Table of band gap, volume per atom and bulk modulus for crystals of four elements

Listed are 10 crystals of four elements with their band gap, volume per atom and bulk modulus, as calculated in VASP with PBE.

```
crystal            band gap (eV)  volume per atom (Å³)  bulk modulus (GPa)
SiGeSn2O8 (Pm)             1.184                  10.7                 199
ZrWN2O2 (Pc)               1.066                  11.3                 169
Na2TaNbO6 (Fm-3m)          1.917                  12.6                 188
Li2TaNbO6 (Pmm2)           1.914                  12.7                 119
MgZn2HgO4 (P3m1)           0.000                  13.6                 108
ZrHfPb2O6 (Cm)             3.065                  14.8                 124
Ba2CaMoO6 (I4/m)           2.207                  15.1                 110
ScCuSeO (Pmm2)             0.184                  16.4                  83
CsLiTeO4 (I-4)             2.851                  21.4                  23
Al3GaSb3P (Amm2)           0.196                  27.6                  54
```

Where the bulk modulus was higher, the volume per atom was mostly smaller. Against this tendency, Na2TaNbO6 had a higher bulk modulus than ZrWN2O2 (188 GPa and 169 GPa) but a larger volume per atom (12.6 Å³ and 11.3 Å³). The highest bulk modulus was found for SiGeSn2O8, at 199 GPa. The lowest bulk modulus was that of CsLiTeO4, at 23 GPa.

As is usual for PBE, the volumes were expected to be slightly larger than measured and the densities slightly lower.